# Energy above the bulk and mean nearest-neighbour distance of sheets that contain tellurium

We ran SevenNet-l3i5+D3(BJ) calculations in SevenNet 0.13.0 for 14 sheets that contain tellurium, and the table gives their energy above the bulk and mean nearest-neighbour distance.

```
crystal               form  energy above the bulk (J/m²)  mean nearest-neighbour distance (Å)
BiSb3Te4Se2       2 layers                         0.459                               2.9369
Bi5SbTe9          2 layers                         0.451                               3.0709
BiSb3Te6      single layer                         0.449                               3.0123
ScInTe3           2 layers                         0.444                               2.8905
Bi2Sb2Te3Se3      2 layers                         0.435                               2.9169
Sb2Te2Se      single layer                         0.429                               2.9461
BiSb5Te7Se2   single layer                         0.422                               2.9653
BiSb3Te3Se3   single layer                         0.409                               2.8786
ScSbTeSe2     single layer                         0.396                               2.7911
Ga6TeSe5      single layer                         0.293                               2.4811
GaIn3Te2Se2       2 layers                         0.259                               2.6508
In2TeSe       single layer                         0.256                               2.7616
Al2TeSe       single layer                         0.231                               2.5571
GaTeCl        single layer                         0.229                               2.3537
```

The energy above the bulk ranges from 0.229 J/m² for GaTeCl up to 0.459 J/m² for BiSb3Te4Se2. The energy above the bulk and the mean nearest-neighbour distance tend to rise together: a higher energy above the bulk usually comes with a larger mean nearest-neighbour distance. ScInTe3 and BiSb5Te7Se2 go against this. The energy above the bulk is 0.444 J/m² for ScInTe3 and 0.422 J/m² for BiSb5Te7Se2, while the mean nearest-neighbour distance is 2.8905 Å for ScInTe3 and 2.9653 Å for BiSb5Te7Se2, so ScInTe3 has the smaller mean nearest-neighbour distance despite its higher energy above the bulk. Another case that does not fit is BiSb3Te4Se2 compared with BiSb3Te6. With 0.459 J/m², BiSb3Te4Se2 has a higher energy above the bulk than BiSb3Te6 with 0.449 J/m², and still the mean nearest-neighbour distance of BiSb3Te4Se2 (2.9369 Å) is smaller than that of BiSb3Te6 (3.0123 Å). A mean energy above the bulk of 0.431 J/m² holds for the 8 crystals that contain antimony, compared with 0.285 J/m² for the others.